For 15 crystals of space group P-4m2 I have computed the elastic constant C33, maximum zone-centre phonon frequency without LO shift and elastic constant C13 with PBEsol, using the unnamed code. The results are collected in the table below. Note that only the mean atomic mass is not calculated here: it is determined by the formula.

```json
[
  {"crystal": "Hg4Te3Se", "C33 (GPa)": 53, "mean atomic mass (u)": 158.02, "max. phonon at Γ, no LO shift (cm⁻¹)": 148.25, "C13 (GPa)": 38.7},
  {"crystal": "TiAl2W5", "C33 (GPa)": 453, "mean atomic mass (u)": 127.63, "max. phonon at Γ, no LO shift (cm⁻¹)": 353.59, "C13 (GPa)": 127.0},
  {"crystal": "TiPt2Mo5", "C33 (GPa)": 454, "mean atomic mass (u)": 114.72, "max. phonon at Γ, no LO shift (cm⁻¹)": 337.23, "C13 (GPa)": 158.6},
  {"crystal": "Zr2GaSb3", "C33 (GPa)": 198, "mean atomic mass (u)": 102.91, "max. phonon at Γ, no LO shift (cm⁻¹)": 205.68, "C13 (GPa)": 56.9},
  {"crystal": "GaIn3Sb2As2", "C33 (GPa)": 73, "mean atomic mass (u)": 100.94, "max. phonon at Γ, no LO shift (cm⁻¹)": 226.31, "C13 (GPa)": 39.2},
  {"crystal": "Hf2SiGeS2", "C33 (GPa)": 261, "mean atomic mass (u)": 86.97, "max. phonon at Γ, no LO shift (cm⁻¹)": 328.76, "C13 (GPa)": 82.3},
  {"crystal": "ZnCdSe2", "C33 (GPa)": 77, "mean atomic mass (u)": 83.93, "max. phonon at Γ, no LO shift (cm⁻¹)": 201.92, "C13 (GPa)": 50.0},
  {"crystal": "In3AsP2", "C33 (GPa)": 89, "mean atomic mass (u)": 80.22, "max. phonon at Γ, no LO shift (cm⁻¹)": 319.82, "C13 (GPa)": 49.8},
  {"crystal": "Ga3CuP2Te2", "C33 (GPa)": 103, "mean atomic mass (u)": 73.73, "max. phonon at Γ, no LO shift (cm⁻¹)": 339.87, "C13 (GPa)": 52.6},
  {"crystal": "Ga3CuP2Se2", "C33 (GPa)": 114, "mean atomic mass (u)": 61.58, "max. phonon at Γ, no LO shift (cm⁻¹)": 363.94, "C13 (GPa)": 60.2},
  {"crystal": "Al3CuAs2Se2", "C33 (GPa)": 100, "mean atomic mass (u)": 56.53, "max. phonon at Γ, no LO shift (cm⁻¹)": 393.63, "C13 (GPa)": 57.3},
  {"crystal": "ZrTiCo2P2", "C33 (GPa)": 326, "mean atomic mass (u)": 53.15, "max. phonon at Γ, no LO shift (cm⁻¹)": 391.08, "C13 (GPa)": 122.3},
  {"crystal": "Ga3CuP2S2", "C33 (GPa)": 123, "mean atomic mass (u)": 49.85, "max. phonon at Γ, no LO shift (cm⁻¹)": 382.99, "C13 (GPa)": 66.2},
  {"crystal": "AlRuN2", "C33 (GPa)": 410, "mean atomic mass (u)": 39.02, "max. phonon at Γ, no LO shift (cm⁻¹)": 752.94, "C13 (GPa)": 217.3},
  {"crystal": "AlBP2", "C33 (GPa)": 238, "mean atomic mass (u)": 24.93, "max. phonon at Γ, no LO shift (cm⁻¹)": 665.86, "C13 (GPa)": 74.3}
]
```

A higher elastic constant C33 goes, in most cases, with a higher elastic constant C13. Consider Zr2GaSb3 and Ga3CuP2Se2. The elastic constant C33 is 198 GPa for Zr2GaSb3 and 114 GPa for Ga3CuP2Se2, so Zr2GaSb3 has the higher elastic constant C33. Its elastic constant C13, however, is lower: 56.9 GPa, as against 60.2 GPa. No crystal in the table exceeds AlRuN2 in elastic constant C13 (217.3 GPa), and none falls below Hg4Te3Se (38.7 GPa). A steady fall of the elastic constant C13 appears in the series Ga3CuP2S2 66.2 GPa, Ga3CuP2Se2 60.2 GPa, Ga3CuP2Te2 52.6 GPa, in which only one element changes, moving down a group. If I take only the 3 crystals that contain titanium, the mean elastic constant C13 comes to 136.0 GPa. The remaining crystals give a mean of 70.4 GPa.